The following table contains the calculated distance to the site's neighbours and change in volume per atom for 15 point defects in crystals that contain magnesium. All values were obtained with PET-OMat-S in UPET 0.3.1.

| crystal | crystal structure | defect | mean distance to neighbours (Å) | change in volume (%) |
|---|---|---|---|---|
| Mg2SiGeN4 | P2_1 | Al-doped, cell of 32 atoms | 1.9393 | -1.27 |
| MgZnTe2 | P3m1 | N-doped, cell of 36 atoms | 2.0244 | -4.85 |
| MgZn3Cd2O6 | P3m1 | Cu-doped, cell of 36 atoms | 2.0308 | -0.16 |
| Mg2ZnO3 | P-3m1 | Cu-doped, cell of 24 atoms | 2.1647 | -0.34 |
| MgF2 | P4_2/mnm | In-doped, cell of 24 atoms | 2.2733 | 6.93 |
| MgGeAs2 | I-42d | Cu-doped, cell of 40 atoms | 2.3741 | -0.58 |
| MgZnSe2 | P3m1 | Al-doped, cell of 36 atoms | 2.4589 | 0.47 |
| MgFeB4 | P6/mmm | Li-doped, cell of 24 atoms | 2.4792 | -0.98 |
| MgHgSe2 | R3m | 12.5% As | 2.5998 | -0.03 |
| MgCdTe2 | R3m | 14.3% V, +0.75% biaxial strain in the (0001) plane | 2.7188 | -0.53 |
| Mg2Cd3Se5 | I-4m2 | Bi-doped, cell of 50 atoms | 2.8216 | 1.44 |
| MgZnCd2Se4 | Cm | Bi-doped, cell of 32 atoms | 2.8450 | 1.92 |
| Mg3Cd3Se5S | P3m1 | Cl-doped, cell of 48 atoms | 2.9123 | 0.61 |
| MgPbSeS | R3m | Ga-doped, cell of 28 atoms | 2.9945 | -1.26 |
| Mg3Bi | Cu3Au type | 25% Cd | 3.1804 | -3.17 |

The change in volume per atom ranged from -4.85 % for N-doped MgZnTe2 to 6.93 % for In-doped MgF2. No clear relation between the change in volume per atom and the distance to the site's neighbours was found in this table.